The table below lists change in volume per atom and distance to the site's neighbours for 11 point defects in crystals that contain indium. These are calculated values, obtained with r2SCAN using VASP.

| crystal | crystal structure | defect | change in volume (%) | mean distance to neighbours (Å) |
|---|---|---|---|---|
| In4As3P | R3m | C-doped, cell of 32 atoms | -3.36 | 2.239 |
| GaInO3 | R32 | Zn-doped, cell of 40 atoms | -1.11 | 2.136 |
| InAu2Bi | P-6m2 | Al-doped, cell of 32 atoms | -0.92 | 2.747 |
| AlGaIn4Sb6 | Pm | Mg-doped, cell of 24 atoms | -0.46 | 2.780 |
| GaIn2As3 | Imm2 | Ge-doped, cell of 30 atoms | 0.07 | 2.535 |
| GaInAs2 | Cm | 16.7% S | 0.49 | 2.537 |
| In4SbAsP2 | R3m | 6.25% Sn | 0.88 | 2.698 |
| Y3InN4 | I4/mmm | Pb-doped, cell of 32 atoms | 1.45 | 2.527 |
| ScInN2 | Pmm2 | 16.7% C | 1.88 | 2.334 |
| InGaZnO4 | R3m | W-doped, cell of 28 atoms | 3.67 | 1.991 |
| AlIn2N3 | P3m1 | 8.33% Ge | 5.22 | 2.461 |

The change in volume per atom is largest for AlIn2N3 with 8.33% Ge, with 5.22 %, and smallest for C-doped In4As3P, with -3.36 %. Comparing the change in volume per atom with the distance to the site's neighbours across the table, no obvious trend shows up. If you take only the 3 crystals that contain nitrogen, their mean change in volume per atom is 2.85 %. For the others it is -0.09 %.